## Calculated band gaps for crystals with the zinc-blende structure

We calculate the band gaps of 9 crystals with the zinc-blende structure with PBE in FLEUR and collect the values in the table below. Before these calculations, LDA relaxes the crystal structures. Unlike the other columns, the mean atomic mass follows directly from the formula.

| crystal | band gap (eV) | mean atomic mass (u) |
|---|---|---|
| LiF | 8.275 | 12.97 |
| NiO | 0.000 | 37.35 |
| CuO | 0.000 | 39.77 |
| BeSe | 2.560 | 43.99 |
| GaSi | 0.000 | 48.90 |
| GaP | 1.545 | 50.35 |
| ZrC | 0.443 | 51.62 |
| SnC | 0.914 | 65.36 |
| InAs | 0.000 | 94.87 |

Sorting by the mean atomic mass leaves the band gap without any clear pattern.